## Crystals of three elements: calculated minimum direct gap and effective electron mass

We calculated the minimum direct gap and effective electron mass of 16 crystals of three elements with GLLB-SC, using GPAW, and the results are collected in the following table. The structures entering these calculations had been optimized with PBE. Unlike the other columns, the mean atomic mass is determined by the formula alone and is not a result of the calculations.

```
crystal           mean atomic mass (u)  minimum direct gap (eV)  electron mass (mₑ)
Na4AgCl5 (Immm)                  37.71                     5.53                0.64
Si3GeO8 (C2)                     23.74                     8.07                0.71
Cu2HgI4 (I-42m)                 119.33                     1.69                0.27
SrGeO3 (R32)                     41.65                     3.34                0.42
ScGaN2 (Pna2_1)                  35.67                     5.25                0.49
ZrHf3O8 (P4/mmm)                 62.89                     6.33                1.05
Cs2PtBr6 (Fm-3m)                104.48                     2.68                0.83
ScGaN2 (C2/m)                    35.67                     2.81                0.22
BaSr3F8 (Pm-3m)                  46.01                    12.31                0.57
SiGeC14 (Imm2)                   16.80                     2.35                0.61
AlGa2As3 (Imm2)                  65.20                     1.39                0.07
Tl3I2Br (P-6m2)                 157.81                     3.57                0.31
Ge3Sn3N8 (P-6)                   49.01                     1.69                0.17
CdHg5Te6 (C2)                   156.75                     1.14                0.32
Cd5PbSe6 (P3m1)                 103.59                     1.77                0.20
GePbCl4 (R-3m)                   70.27                     5.33                0.58
```

The effective electron mass is largest for ZrHf3O8 (1.05 mₑ) and smallest for AlGa2As3 (0.07 mₑ). In general, a larger minimum direct gap is accompanied by a larger effective electron mass. An exception is BaSr3F8: its minimum direct gap (12.31 eV) is larger than that of Cs2PtBr6 (2.68 eV), yet its effective electron mass (0.57 mₑ) is smaller than that of Cs2PtBr6 (0.83 mₑ).